For 8 point defects in crystals that contain germanium, the density of states near the Fermi level and distance to the site's neighbours were calculated with rev-vdW-DF2 using VASP 6.6.1. The results are tabulated below.

| crystal | crystal structure | defect | DOS within 0.4 eV of the Fermi level (states/eV per atom) | mean distance to neighbours (Å) |
|---|---|---|---|---|
| Si4Ge3Sn | P3m1 | 6.25% Al | 0.096 | 2.445 |
| Sc2GeTe4 | R3m | 6.25% P | 0.261 | 2.466 |
| ScGe2BiTe5 | R3m | 25% Al | 0.323 | 2.753 |
| LaRhGe3 | I4mm | 16.7% Sb | 0.346 | 2.550 |
| GaGe2SbTe5 | P3m1 | Si-doped, cell of 36 atoms | 0.353 | 2.953 |
| In2GeTe4 | R3m | 25% Br | 0.370 | 3.205 |
| CdSiGe2Te5 | P3m1 | Al-doped, cell of 36 atoms | 0.478 | 2.835 |
| PtGeSb2Te5 | P3m1 | 25% Sn | 0.486 | 3.133 |

- The largest distance to the site's neighbours in the table belonged to In2GeTe4 with 25% Br (3.205 Å), the smallest to Si4Ge3Sn with 6.25% Al (2.445 Å).
- Crystals with a higher density of states near the Fermi level mostly had a larger distance to the site's neighbours as well.
- Against this, LaRhGe3 with 16.7% Sb had a higher density of states near the Fermi level than ScGe2BiTe5 with 25% Al (0.346 states/eV per atom and 0.323 states/eV per atom), while its distance to the site's neighbours was smaller (2.550 Å and 2.753 Å).